## The Debye temperature and elastic constant C44 of crystals of 5 elements

For 16 crystals of 5 elements, the Debye temperature and elastic constant C44 were calculated with MACE-MPA-0, using MACE 0.3.16, and are collected in the table below. Whether every crystal here can be made is not something these calculations answer, and some exist only on paper.

| crystal | structure | elastic Debye temperature (K) | C44 (GPa) |
|---|---|---|---|
| ZrHfSiGeSe8 | I-4 | 192.3 | 11 |
| LuYScAlO6 | R3 | 523.6 | 78 |
| CdCu3SiSnO8 | R3m | 333.6 | 32 |
| MgTiGeSnO6 | R3 | 463.9 | 38 |
| BaNaTiBiO6 | F-43m | 478.4 | 65 |
| Sc2AlGa3P5N | P31m | 258.6 | 21 |
| Mg3CdSiSnO8 | R3m | 536.9 | 59 |
| KBaZrNbO6 | F-43m | 559.6 | 78 |
| Rb2KTa2NbO9 | P3m1 | 323.2 | 31 |
| LiTaNbAgO6 | R3 | 394.9 | 40 |
| LaYCu2Te2O2 | P4mm | 245.4 | 18 |
| MgCdGeSnO6 | R3 | 540.2 | 79 |
| BaSrHfSnO6 | P4/mmm | 483.1 | 82 |
| NaLiZrMoO6 | R3 | 493.7 | 49 |
| Li4TaNb2BiO12 | R3 | 483.6 | 62 |
| KBaNbSnO6 | F-43m | 538.6 | 84 |

No crystal in the table has a Debye temperature above that of KBaZrNbO6, which is 559.6 K, and none has one below that of ZrHfSiGeSe8, which is 192.3 K. The Debye temperature mostly follows the elastic constant C44: crystals with a higher elastic constant C44 generally show a higher Debye temperature. Compare BaSrHfSnO6 with Mg3CdSiSnO8: the elastic constant C44 is higher for BaSrHfSnO6 (82 GPa) than for Mg3CdSiSnO8 (59 GPa), while the Debye temperature of BaSrHfSnO6 (483.1 K) is lower than that of Mg3CdSiSnO8 (536.9 K). This is an exception to the tendency. The tendency is broken once more by BaNaTiBiO6 and NaLiZrMoO6. For BaNaTiBiO6 we find an elastic constant C44 of 65 GPa, and for NaLiZrMoO6 one of 49 GPa, so BaNaTiBiO6 has the higher elastic constant C44. Its Debye temperature, however, is 478.4 K and therefore lower than the 493.7 K found for NaLiZrMoO6.